Calculations with r2SCAN in GPAW supply the band gaps of 10 crystals of four elements, which the following table sets side by side. We take the structures as relaxed with PBE and do not relax them again. One column, the mean atomic mass, stands apart: the formula determines it, not the calculations.

| crystal | structure | band gap (eV) | mean atomic mass (u) |
|---|---|---|---|
| AlCu2IN2 | I-4m2 | 0.000 | 51.50 |
| BaAl2SiPb | P3m1 | 0.000 | 85.32 |
| Al2AsPO8 | I-4 | 5.175 | 23.99 |
| Ga3InSb2As2 | Cmm2 | 0.000 | 89.67 |
| AlGaInSb3 | P3m1 | 0.000 | 96.13 |
| Ga5InSb3P3 | Cm | 0.399 | 76.80 |
| Ba2TaBiS6 | Fm-3m | 1.335 | 85.70 |
| ScZn4InO7 | P6_3/mmc | 1.655 | 41.02 |
| AlIn2SbAs2 | P3m1 | 0.000 | 88.04 |
| ScTaPb2O6 | Fm-3m | 3.025 | 73.63 |

Sort the crystals by band gap, and their mean atomic masses mostly run the other way. With a band gap of 1.335 eV, Ba2TaBiS6 outranks AlCu2IN2 at 0.000 eV. Its mean atomic mass, however, comes out higher: 85.70 u for Ba2TaBiS6 against 51.50 u for AlCu2IN2. Split the table in two: 3 crystals contain oxygen and average a band gap of 3.285 eV, and the remaining ones average 0.248 eV.